This table presents the mean nearest-neighbour distance and work function of 10 films with (100) faces that contain tungsten. The values were computed with PBE using Quantum ESPRESSO 7.5.

| crystal | crystal structure | film | mean nearest-neighbour distance (Å) | work function (eV) |
|---|---|---|---|---|
| TiTa2W3(100) | P2/m | 11.2 Å | 2.67 | 3.8 |
| NbW(100) | Cmme | 9.7 Å | 2.64 | 3.9 |
| Ta2WMo3(100) | – | 10 Å, W at the surface | 2.67 | 3.9 |
| WMo3N2(100) | Imm2 | 6.3 Å | 2.08 | 4.0 |
| TaWSi2Ge2(100) | – | 8 Å, Ge at the surface | 2.61 | 4.3 |
| ReW4(100) | C2/m | 19.4 Å | 2.66 | 4.3 |
| WMoSi2Ge2(100) | – | 8 Å, Ge at the surface | 2.59 | 4.4 |
| TaWSi2GeC(100) | – | 8 Å, C at the surface | 2.25 | 4.5 |
| RuWO4(100) | Cmmm | 6.8 Å | 1.90 | 5.6 |
| WO2(100) | rutile | 10.0 Å | 1.94 | 5.9 |

Of all the entries, WO2(100) shows the largest work function (5.9 eV) and TiTa2W3(100) the smallest (3.8 eV). As a rule, those crystals whose work function is larger have a mean nearest-neighbour distance that is smaller. Not every pair follows the trend. WMoSi2Ge2(100), whose work function is larger than that of WMo3N2(100) (4.4 eV versus 4.0 eV), has a mean nearest-neighbour distance of 2.59 Å, which is larger than the 2.08 Å found for WMo3N2(100).